### Calculated mean nearest-neighbour distance and elastic constant C12 for crystals with the rock-salt structure that contain germanium

Here we look at 7 crystals with the rock-salt structure that contain germanium. Their mean nearest-neighbour distance and elastic constant C12 were calculated with PBE in CP2K 2026.2 and are given in the table.

```
crystal  mean nearest-neighbour distance (Å)  C12 (GPa)
GeC                                     2.21      105.8
NbGe                                    2.64       44.6
TaGe                                    2.63       43.3
TiGe                                    2.60       40.9
HfGe                                    2.72       37.2
ZrGe                                    2.75       35.1
GeTe                                    3.01       -0.1
```

The largest mean nearest-neighbour distance belongs to GeTe (3.01 Å). The smallest mean nearest-neighbour distance belongs to GeC (2.21 Å). On the whole, the mean nearest-neighbour distance goes down as the elastic constant C12 goes up: where the elastic constant C12 is higher, the mean nearest-neighbour distance tends to be smaller. Not every pair fits. NbGe has an elastic constant C12 of 44.6 GPa and TiGe one of 40.9 GPa, so the elastic constant C12 of NbGe is higher, but the mean nearest-neighbour distance of NbGe is larger: 2.64 Å, compared with 2.60 Å for TiGe. Replacing one element by heavier members of its group, TiGe 2.60 Å, ZrGe 2.75 Å, HfGe 2.72 Å, does not shift the mean nearest-neighbour distance the same way at every step.